Listed below are the effective hole mass and mean nearest-neighbour distance of 7 crystals of four elements, as calculated with PBE+D3(BJ)-ATM in the unnamed code. Of the listed quantities, only the mean atomic mass is not a calculated result, since the formula fixes it.

```
crystal,hole mass (mₑ),mean atomic mass (u),mean nearest-neighbour distance (Å)
AlGaIn2S6 (P-6m2),0.84,51.9,2.44
ScBiS2O (P4/nmm),0.20,66.8,2.41
MgZnAsF (P3m1),0.69,45.9,2.16
Al2GaInN4 (P-6m2),0.61,36.8,2.00
AlGaIn2O6 (P-6m2),1.92,42.2,1.97
NbCu3Se3S (R3m),0.58,69.1,2.36
LuBiS2O (P4/nmm),0.20,92.8,2.45
```

The 3 crystals that contain indium have a mean effective hole mass of 1.12 mₑ. For the others, the mean is 0.42 mₑ. Across the table, a smaller effective hole mass is mostly found in crystals whose mean atomic mass is higher. Against this tendency, AlGaIn2S6 has a higher mean atomic mass than Al2GaInN4 (51.9 u against 36.8 u) but a larger effective hole mass (0.84 mₑ against 0.61 mₑ).